VASP calculations with PBEsol provided the mean nearest-neighbour distance, electron affinity, ionisation energy and minimum direct gap of the 11 films with (100) faces in the table.

```json
[
  {"crystal": "MgSiO3(100)", "crystal structure": "Pnma", "film": "4.9 Å", "mean nearest-neighbour distance (Å)": 1.7680, "electron affinity (eV)": 2.66, "ionisation energy (eV)": 5.994, "minimum direct gap (eV)": 3.334},
  {"crystal": "Al2GaP3(100)", "crystal structure": "I-4m2", "film": "3.9 Å", "mean nearest-neighbour distance (Å)": 2.2891, "electron affinity (eV)": 3.79, "ionisation energy (eV)": 5.883, "minimum direct gap (eV)": 2.194},
  {"crystal": "HfCdAs2O8(100)", "crystal structure": "I-4m2", "film": "3.4 Å", "mean nearest-neighbour distance (Å)": 1.8017, "electron affinity (eV)": 5.01, "ionisation energy (eV)": 6.987, "minimum direct gap (eV)": 2.026},
  {"crystal": "Cd5TeSe2S2(100)", "crystal structure": "Imm2", "film": "8.6 Å", "mean nearest-neighbour distance (Å)": 2.5476, "electron affinity (eV)": 4.23, "ionisation energy (eV)": 5.729, "minimum direct gap (eV)": 1.498},
  {"crystal": "Al3Ga2As4P(100)", "crystal structure": "I-4m2", "film": "8.0 Å", "mean nearest-neighbour distance (Å)": 2.4104, "electron affinity (eV)": 4.27, "ionisation energy (eV)": 5.250, "minimum direct gap (eV)": 1.437},
  {"crystal": "PbTe(100)", "crystal structure": "NiAs type", "film": "4.5 Å", "mean nearest-neighbour distance (Å)": 3.0181, "electron affinity (eV)": 3.82, "ionisation energy (eV)": 4.811, "minimum direct gap (eV)": 1.045},
  {"crystal": "GaIn4As4P(100)", "crystal structure": "I-4m2", "film": "8.4 Å", "mean nearest-neighbour distance (Å)": 2.5442, "electron affinity (eV)": 4.06, "ionisation energy (eV)": 4.934, "minimum direct gap (eV)": 0.877},
  {"crystal": "HfGeO4(100)", "crystal structure": "Cmmm", "film": "9.8 Å", "mean nearest-neighbour distance (Å)": 1.9026, "electron affinity (eV)": 6.99, "ionisation energy (eV)": 7.724, "minimum direct gap (eV)": 0.735},
  {"crystal": "Ga3SbAs2(100)", "crystal structure": "I-4m2", "film": "8.2 Å", "mean nearest-neighbour distance (Å)": 2.4771, "electron affinity (eV)": 4.05, "ionisation energy (eV)": 4.680, "minimum direct gap (eV)": 0.632},
  {"crystal": "Al4GaP5(100)", "crystal structure": "Imm2", "film": "5.8 Å", "mean nearest-neighbour distance (Å)": 2.3399, "electron affinity (eV)": 5.23, "ionisation energy (eV)": 5.567, "minimum direct gap (eV)": 0.570},
  {"crystal": "In3SbP2(100)", "crystal structure": "I-4m2", "film": "10.8 Å", "mean nearest-neighbour distance (Å)": 2.5846, "electron affinity (eV)": 4.13, "ionisation energy (eV)": 4.677, "minimum direct gap (eV)": 0.548}
]
```

The mean nearest-neighbour distance ranges from 1.7680 Å for MgSiO3(100) to 3.0181 Å for PbTe(100). Where the ionisation energy is higher, the mean nearest-neighbour distance is mostly smaller. Cd5TeSe2S2(100) and Al3Ga2As4P(100) are one exception. Cd5TeSe2S2(100) has the higher ionisation energy of the two, 5.729 eV compared with 5.250 eV, while its mean nearest-neighbour distance, 2.5476 Å, is larger than that of Al3Ga2As4P(100), 2.4104 Å. Although their ionisation energy is almost equal, 5.994 eV for MgSiO3(100) and 5.883 eV for Al2GaP3(100), the two differ clearly in mean nearest-neighbour distance: 1.7680 Å against 2.2891 Å.